This table holds calculated Drude plasma energy and heat capacity at 300 K for 10 crystals that contain titanium. The method is PBEsol, the program VASP 6.6.1.

| crystal | structure | Drude plasma energy (eV) | isobaric heat capacity at 300 K (J/(K·mol of atoms)) |
|---|---|---|---|
| TiTaNbC3 | I4mm | 6.46 | 18.3 |
| HfTi2CN2 | I4/mmm | 6.25 | 19.3 |
| TiAl2 | Cmcm | 3.61 | 23.0 |
| TiRh3 | Cu3Au type | 6.13 | 24.4 |
| TiOs | CsCl type | 4.64 | 23.0 |
| Ti2Cd | I4/mmm | 3.40 | 24.1 |
| ZrTi2C3 | I4/mmm | 2.84 | 18.2 |
| HfTiC2 | P4/mmm | 3.50 | 18.4 |
| TiNbC | R3m | 4.46 | 19.8 |
| Zr2TiN3 | I4/mmm | 7.20 | 19.9 |

In this table, Drude plasma energy and heat capacity at 300 K show no clear relation.